### Computed defect formation energy and density of states near the Fermi level of titanium vacancies

Listed are 11 titanium vacancies with their defect formation energy and density of states near the Fermi level, all calculated with PBE as implemented in Quantum ESPRESSO 7.5.

```
crystal,crystal structure,defect,defect formation energy (eV),DOS within 0.4 eV of the Fermi level (states/eV per atom)
Ti8Si7Ge,P2/m,"Ti vacancy (next to 8 Si and 4 Ti), cell of 31 atoms",1.56,0.67
TiSi,Pnma,"Ti vacancy, cell of 31 atoms",1.71,0.50
Ti2Cd,I4/mmm,"Ti vacancy, cell of 26 atoms",2.59,0.92
TiNb2CN2,P-3m1,"Ti vacancy, cell of 23 atoms",2.78,0.34
ZrTiSi4,Amm2,"Ti vacancy, cell of 29 atoms",2.82,0.26
TiWN,P3m1,"Ti vacancy, cell of 26 atoms",3.19,0.48
Zr2TiN3,P-3m1,"Ti vacancy, cell of 23 atoms",3.33,0.32
Ti3Al2Mo3C4,P3m1,"Ti vacancy (site 2 of 3), cell of 47 atoms",3.65,0.41
Ti2C,Fd-3m,"Ti vacancy, cell of 23 atoms",3.83,0.72
TiNbSi4,F222,"Ti vacancy, cell of 35 atoms",3.87,0.32
TiIrO4,Cmmm,"Ti vacancy, cell of 23 atoms",9.14,0.57
```

The table gives no sign of a systematic relation between defect formation energy and density of states near the Fermi level. The defect formation energy ranges from 1.56 eV for the Ti vacancy in Ti8Si7Ge to 9.14 eV for the Ti vacancy in TiIrO4.